## Crystals of space group C2/m that contain carbon compared by formation energy and density of states near the Fermi level

Below are 9 crystals of space group C2/m that contain carbon with their formation energy and density of states near the Fermi level, all computed with PBEsol using VASP 6.6.1.

| crystal | formation energy (eV/atom) | DOS within 0.2 eV of the Fermi level (states/eV per atom) |
|---|---|---|
| Cr2Al2C3 | 0.1003 | 0.49 |
| Ti2TaVC4 | -0.7771 | 0.37 |
| Ge4C | 0.3606 | 0.07 |
| HfTa3C4 | -0.7883 | 0.28 |
| Ta4WC5 | -0.5002 | 0.32 |
| TiTa3C4 | -0.7748 | 0.31 |
| Ta3NbC4 | -0.6662 | 0.33 |
| Ta3W2C5 | -0.3280 | 0.38 |
| ZrTa3C4 | -0.7508 | 0.30 |

Here the density of states near the Fermi level gives no clear indication of the formation energy. Going down the group in TiTa3C4 0.31 states/eV per atom, ZrTa3C4 0.30 states/eV per atom, HfTa3C4 0.28 states/eV per atom, each substitution decreases the density of states near the Fermi level.